# A table of distance to the site's neighbours and density of states near the Fermi level for point defects in crystals that contain nitrogen

The following table gives calculated values for the distance to the site's neighbours and density of states near the Fermi level of 12 point defects in crystals that contain nitrogen. The calculations were carried out in GPAW with r2SCAN.

```json
[
  {"crystal": "ZrHf3C2N2", "crystal structure": "Pmm2", "defect": "25% O", "mean distance to neighbours (Å)": 2.385, "DOS within 0.4 eV of the Fermi level (states/eV per atom)": 0.212},
  {"crystal": "Hf4CN3", "crystal structure": "C2/m", "defect": "25% Zr", "mean distance to neighbours (Å)": 2.306, "DOS within 0.4 eV of the Fermi level (states/eV per atom)": 0.264},
  {"crystal": "MoN", "crystal structure": "P6_3/mmc", "defect": "25% O", "mean distance to neighbours (Å)": 2.285, "DOS within 0.4 eV of the Fermi level (states/eV per atom)": 0.557},
  {"crystal": "Hf5TiN6", "crystal structure": "P4/mmm", "defect": "20% Zr", "mean distance to neighbours (Å)": 2.272, "DOS within 0.4 eV of the Fermi level (states/eV per atom)": 0.331},
  {"crystal": "ZrTiCN", "crystal structure": "P4mm", "defect": "25% V", "mean distance to neighbours (Å)": 2.245, "DOS within 0.4 eV of the Fermi level (states/eV per atom)": 0.315},
  {"crystal": "HfTiN2", "crystal structure": "P-3m1", "defect": "25% C", "mean distance to neighbours (Å)": 2.243, "DOS within 0.4 eV of the Fermi level (states/eV per atom)": 0.280},
  {"crystal": "Ta2VN3", "crystal structure": "P-6", "defect": "25% Hf", "mean distance to neighbours (Å)": 2.189, "DOS within 0.4 eV of the Fermi level (states/eV per atom)": 0.181},
  {"crystal": "TiN", "crystal structure": "rock salt", "defect": "12.5% Nb", "mean distance to neighbours (Å)": 2.161, "DOS within 0.4 eV of the Fermi level (states/eV per atom)": 0.398},
  {"crystal": "TiWN2", "crystal structure": "P3m1", "defect": "25% O", "mean distance to neighbours (Å)": 2.149, "DOS within 0.4 eV of the Fermi level (states/eV per atom)": 0.480},
  {"crystal": "TiMoN2", "crystal structure": "P-6m2", "defect": "25% Sn", "mean distance to neighbours (Å)": 2.074, "DOS within 0.4 eV of the Fermi level (states/eV per atom)": 0.445},
  {"crystal": "Ga3PN2", "crystal structure": "P6_3mc", "defect": "25% C", "mean distance to neighbours (Å)": 2.014, "DOS within 0.4 eV of the Fermi level (states/eV per atom)": 0.122},
  {"crystal": "CaN2", "crystal structure": "I4/mmm", "defect": "25% C", "mean distance to neighbours (Å)": 1.213, "DOS within 0.4 eV of the Fermi level (states/eV per atom)": 0.351}
]
```

We find no clear connection between density of states near the Fermi level and distance to the site's neighbours among these crystals. The distance to the site's neighbours ranges from 1.213 Å for CaN2 with 25% C to 2.385 Å for ZrHf3C2N2 with 25% O.